The table below lists distance to the site's neighbours and substitution energy for 13 point defects in crystals that contain platinum, calculated with PBE+D3(BJ) in GPAW 26.7.0.

| crystal | crystal structure | defect | mean distance to neighbours (Å) | substitution energy (eV) |
|---|---|---|---|---|
| PtSeS | P3m1 | Bi-doped, cell of 24 atoms | 2.7749 | 1.2 |
| PtSn3Se8 | P2/m | Sb-doped, cell of 24 atoms | 2.7724 | 0.7 |
| Pt3Te4 | R-3m | Br-doped, cell of 28 atoms | 2.7367 | 0.4 |
| Pt3Te2Se4 | P3m1 | I-doped, cell of 36 atoms | 2.7292 | 0.6 |
| PtSe2 | CdI2 type | Bi-doped, cell of 27 atoms | 2.7104 | 0.3 |
| Pt2TeSe2S | – | Ga-doped, sheet, cell of 24 atoms | 2.6852 | −0.1 |
| HfPtSe4 | P-3m1 | Sn-doped, cell of 24 atoms | 2.6830 | −0.1 |
| PtSnSe2S2 | P3m1 | Te-doped, cell of 24 atoms | 2.6538 | 0.1 |
| PdPtTe2S2 | Pm | Br-doped, cell of 24 atoms | 2.6067 | 0.2 |
| TiPtSe4 | P-3m1 | Ta-doped, cell of 24 atoms | 2.6028 | 1.1 |
| PtSn2S6 | P-3m1 | As-doped, cell of 36 atoms | 2.4831 | 0.9 |
| Pt2Te2SeS | P3m1 | P-doped, cell of 24 atoms | 2.4793 | 0.3 |
| PtO2 | CdI2 type | Br-doped, cell of 27 atoms | 2.4770 | 2.0 |

I see no consistent connection between substitution energy and distance to the site's neighbours in these data. The defects are neutral, and their energies are for atoms exchanged with the pure elements.